Using UPET with PET-OMat-S, I calculated the Debye temperature, elastic constant C33, density and bulk modulus of 18 crystals of space group I4/mmm, as listed below.

| crystal | elastic Debye temperature (K) | C33 (GPa) | density (g/cm³) | bulk modulus (GPa) |
|---|---|---|---|---|
| TaW5Mo2 | 349.92 | 459.2 | 16.465 | 270.7 |
| AlCu3Pt4 | 283.98 | 207.8 | 14.880 | 189.4 |
| AlCuPt2 | 312.42 | 243.3 | 14.164 | 192.7 |
| InCuAu2 | 125.24 | 114.9 | 13.646 | 104.8 |
| Hf4NbC5 | 552.34 | 520.5 | 11.723 | 242.4 |
| TaAl2Pt | 185.58 | 156.7 | 11.195 | 164.1 |
| Ni8W | 437.31 | 289.5 | 10.721 | 214.1 |
| Hf2TiMoN4 | 484.23 | 582.6 | 10.660 | 272.2 |
| InCo2Ni | 316.66 | 168.1 | 9.220 | 149.8 |
| Co5Ni4 | 490.95 | 255.5 | 9.061 | 181.3 |
| CoNi3 | 491.45 | 270.8 | 9.056 | 192.0 |
| AlCuPd2 | 344.55 | 183.8 | 9.040 | 157.6 |
| Co2Ni | 486.60 | 245.1 | 9.039 | 173.9 |
| Al2CoNi5 | 478.12 | 246.6 | 7.490 | 179.5 |
| TiGa5Cu2 | 289.14 | 112.6 | 7.321 | 93.6 |
| Nb3V2N5 | 638.48 | 517.6 | 7.290 | 279.8 |
| InSn3 | 95.24 | 47.5 | 7.041 | 41.5 |
| Ca2PbN2 | 383.06 | 152.1 | 5.819 | 80.2 |

- Crystals with a higher elastic constant C33 mostly had a higher bulk modulus as well.
- One exception was Co5Ni4: its elastic constant C33 was higher than that of AlCuPt2 (255.5 GPa against 243.3 GPa), yet its bulk modulus was lower (181.3 GPa against 192.7 GPa).
- Taking only the 3 crystals that contain indium, I got a mean bulk modulus of 98.7 GPa. The others gave a mean of 192.2 GPa.
- In terms of bulk modulus, Nb3V2N5 was at the top with 279.8 GPa and InSn3 at the bottom with 41.5 GPa.